Calculated substitution energy and change in volume per atom across bromine-doped crystals

We computed substitution energy and change in volume per atom with r2SCAN in the unnamed code for 18 bromine-doped crystals, and the table gives the results.

```
crystal	crystal structure	defect	substitution energy (eV)	change in volume (%)
Mo6SnS8	R-3	Br-doped, cell of 30 atoms	0.188	1.3
BaTiO3	R3m	Br-doped, cell of 35 atoms	5.003	5.1
In2S3	R-3c	Br-doped, cell of 30 atoms	0.444	3.1
GaN	zinc blende	Br-doped, cell of 32 atoms	5.735	6.5
Ga2CuAsSe2	I-4m2	Br-doped, cell of 30 atoms	1.139	2.1
Ag2HgSnSe2S2	C2	Br-doped, cell of 32 atoms	0.207	2.0
MoP2	Cmc2_1	Br-doped, cell of 36 atoms	2.329	1.4
LaMo6S8	R-3	Br-doped, cell of 30 atoms	0.548	1.9
RuO2	P4_2/mnm	Br-doped, cell of 24 atoms	4.005	5.7
CaO	rock salt	Br-doped, cell of 32 atoms	6.116	4.9
Ni3Se4	C2/m	Br-doped, cell of 28 atoms	0.164	1.2
In4SeS3	Pm	Br-doped, cell of 32 atoms	0.558	-1.3
Pb4TeSeS2	R3m	Br-doped, cell of 32 atoms	0.199	1.1
Ag3AsS4	Pmn2_1	Br-doped, cell of 32 atoms	-0.082	1.0
In2CuAsSe2	I-4m2	Br-doped, cell of 30 atoms	0.722	2.5
PdS	P4_2/m	Br-doped, cell of 32 atoms	0.801	1.7
WSi2	P6_222	Br-doped, cell of 27 atoms	5.775	2.9
PbO2	P4_2/mnm	Br-doped, cell of 24 atoms	1.584	6.6
```

As a rule, crystals with a larger change in volume per atom here also have a higher substitution energy, though not every pair follows it. The tendency does not hold for Br-doped In2S3 compared with Br-doped MoP2. Although the change in volume per atom of Br-doped In2S3 is larger, at 3.1 % against 1.4 %, its substitution energy of 0.444 eV is lower than the 2.329 eV of Br-doped MoP2.

The 4 crystals that contain oxygen have a mean change in volume per atom of 5.6 %, and the others one of 2.0 %. The change in volume per atom hardly separates Br-doped GaN (6.5 %) from Br-doped PbO2 (6.6 %), while the substitution energy does: 5.735 eV for Br-doped GaN, 1.584 eV for Br-doped PbO2. Looking at the change in volume per atom, Br-doped PbO2 sits at the top with 6.6 %, while Br-doped In4SeS3 is at the bottom with -1.3 %. We treat neutral defects only, with energies given for exchange of atoms with the pure elements.